Using AM05 as implemented in VASP 6.6.1, we computed the band gaps of 12 crystals of space group Cm that contain tellurium. The table below summarizes these values. The calculations start from structures that had already been relaxed with r2SCAN. The column for mean atomic mass is derived from each formula and does not depend on the calculations.

```
crystal         band gap (eV)  mean atomic mass (u)
Cd3Te2S                 0.278                   104
Ge4SnTe5                0.341                   105
AlGa2In3Te6             0.000                   106
Al2GaCd3Bi3Te3          0.000                   123
AlGa2Cd3Bi3Te3          0.000                   126
Zn4Te3S                 0.682                    85
Cd4Te3S                 0.371                   108
Al3Ga2InTe6             0.000                    92
Ga4TeSeS2               0.626                    69
Mg4Te3S                 1.910                    64
Pb4TeSO10               1.655                    72
Cu4SiGeTe6              0.000                    93
```

In general, the mean atomic mass is lower where the band gap is larger, although the trend is not strict. An exception is Cd4Te3S: its band gap is larger than that of Al3Ga2InTe6 (0.371 eV against 0.000 eV), yet its mean atomic mass is higher (108 u against 92 u). Averaged over the 6 crystals that contain sulfur, the band gap is 0.920 eV, compared with 0.057 eV for the remaining ones.

Calculations with AM05 generally underestimate band gaps compared with measured ones.